Table of bulk modulus and elastic constant C11 for crystals of space group I4mm

We consider 16 crystals of space group I4mm. Their bulk modulus and elastic constant C11 were computed in SevenNet 0.13.0 at the SevenNet-l3i5 level and are listed below.

```
crystal         bulk modulus (GPa)  C11 (GPa)
SrSc2HfGe2                    62.7         89
Zr4Ti4CdAg3                  104.0        136
Al3NiRu                      143.2        180
CeNi2SiGe                    123.0        191
Al4CoNiAg2                   138.2        200
CoNiRuSi6                    172.4        203
Al4CoNiPd2                   150.2        216
NaLaIrO4                     128.2        241
TaNb3Zn2Ge4Sb2               135.3        246
TaNb3In2Ge4Sb2               124.7        251
AlCuPtRu2                    286.2        350
Nb2AlCN2                     272.6        376
Ti2VCN2                      262.3        404
Zr2HfNb2N5                   266.8        407
Ti2NbCN2                     264.7        470
TaNbVC3                      338.9        577
```

Crystals with a higher elastic constant C11 tend to have a higher bulk modulus as well. The rule is not strict. Not every pair follows this. TaNb3In2Ge4Sb2 has an elastic constant C11 of 251 GPa, and Al3NiRu one of 180 GPa. The bulk modulus of TaNb3In2Ge4Sb2 is lower, however, at 124.7 GPa compared with 143.2 GPa. Among these crystals, the bulk modulus of TaNbVC3 is highest, namely 338.9 GPa. That of SrSc2HfGe2 is lowest, namely 62.7 GPa.